Mean nearest-neighbour distance and density of crystals of space group Pm-3m

Using CP2K 2026.2 with PBE+D3, mean nearest-neighbour distance and density were calculated for 7 crystals of space group Pm-3m. The table gives the results. Unlike the other columns, the mean atomic mass needs no calculation, only the formula.

| crystal | mean nearest-neighbour distance (Å) | mean atomic mass (u) | density (g/cm³) |
|---|---|---|---|
| Al3InN4 | 2.14 | 31.5 | 5.35 |
| Se | 2.82 | 79.0 | 5.88 |
| BaCd3O4 | 2.52 | 67.3 | 6.99 |
| Bi | 3.26 | 209.0 | 9.99 |
| Mg3CdO4 | 2.22 | 31.2 | 4.73 |
| Te | 3.19 | 127.6 | 6.50 |
| AlIn3N4 | 2.29 | 53.4 | 7.36 |

Of all entries, Bi has the largest mean nearest-neighbour distance (3.26 Å) and Al3InN4 the smallest (2.14 Å). A larger mean nearest-neighbour distance tends to come with a higher mean atomic mass in this set. Mg3CdO4 and Al3InN4 go against this: Mg3CdO4 has the larger mean nearest-neighbour distance (2.22 Å against 2.14 Å), yet its mean atomic mass is lower, 31.2 u against 31.5 u.